Results for crystals that contain mercury: minimum optical phonon frequency, volume per atom and density

Calculations with MACE-MPA-0 in MACE give the minimum optical phonon frequency, volume per atom and density of 12 crystals that contain mercury, collected in the table.

| crystal | min. optical phonon at Γ (cm⁻¹) | volume per atom (Å³) | density (g/cm³) |
|---|---|---|---|
| Mn2HgS3 (P3m1) | 19.49 | 24.05 | 4.68 |
| Zn2CdHgS4 (Cm) | 34.68 | 23.27 | 5.10 |
| Sr2Ga2HgO6 (R-3m) | −183.86 | 17.16 | 5.38 |
| ZnHgSeS (R3m) | 36.29 | 25.34 | 6.18 |
| Ti2HgN2 (P4mm) | −29.17 | 17.14 | 6.29 |
| HgSe2 (Pa-3) | 10.69 | 26.95 | 7.36 |
| HgPb2Te3 (Immm) | −30.24 | 33.40 | 8.27 |
| InHgO2 (P6_3/mmc) | −83.10 | 16.56 | 8.71 |
| HgPt2Te3 (P-3m1) | 44.87 | 26.22 | 10.28 |
| Ni2HgGe (Heusler) | 101.80 | 14.52 | 11.17 |
| Fe4HgPb (P-6m2) | −59.79 | 15.58 | 11.21 |
| HgPd2Pt (C2/m) | 74.00 | 16.70 | 15.12 |

With 101.80 cm⁻¹, Ni2HgGe shows the highest minimum optical phonon frequency. Sr2Ga2HgO6 shows the lowest, with −183.86 cm⁻¹. No consistent trend connects the minimum optical phonon frequency with the density here. The table reports imaginary phonon frequencies as negative numbers. A structure with such a frequency is not stable in the form considered. These results say nothing about the synthesis of the crystals, and several of them exist only as computed structures.